## Calculated formation energy and band gap for crystals that contain magnesium

For 14 crystals that contain magnesium, the formation energy and band gap given here come from PBEsol calculations run in GPAW.

| crystal | structure | formation energy (eV/atom) | band gap (eV) |
|---|---|---|---|
| NaMgHCl2 | P2/m | -1.3099 | 4.1 |
| Mg3Se2S | Cmc2_1 | -1.2882 | 2.7 |
| Mg4Zn3O7 | Cm | -2.1695 | 2.5 |
| Mg2Zn2SeS3 | Pmm2 | -1.0599 | 2.1 |
| Mg3Zn6Cd3Se8S4 | Cm | -0.8029 | 1.1 |
| CaMgPb2P4 | I-4 | -0.1409 | 0.5 |
| MgS3 | Pmm2 | -0.5363 | 0.0 |
| Mg3Cd | Cu3Au type | -0.0677 | 0.0 |
| CaMgW2Se8 | I-4 | -0.4531 | 0.0 |
| LuMg3 | Cu3Au type | -0.0092 | 0.0 |
| Ca2Mg2ScHfGe4 | Amm2 | -0.5824 | 0.0 |
| MgIn2Sb | Cm | -0.0681 | 0.0 |
| MgHgAsBr | R3m | -0.4356 | 0.0 |
| MgScHC | P4/mmm | -0.3588 | 0.0 |

Crystals with a higher formation energy mostly have a smaller band gap, though not without exception. The tendency does not hold for CaMgPb2P4 and Ca2Mg2ScHfGe4. With a higher formation energy (-0.1409 eV/atom against -0.5824 eV/atom), CaMgPb2P4 still has a larger band gap (0.5 eV against 0.0 eV). The formation energies span -2.1695 eV/atom (Mg4Zn3O7) to -0.0092 eV/atom (LuMg3).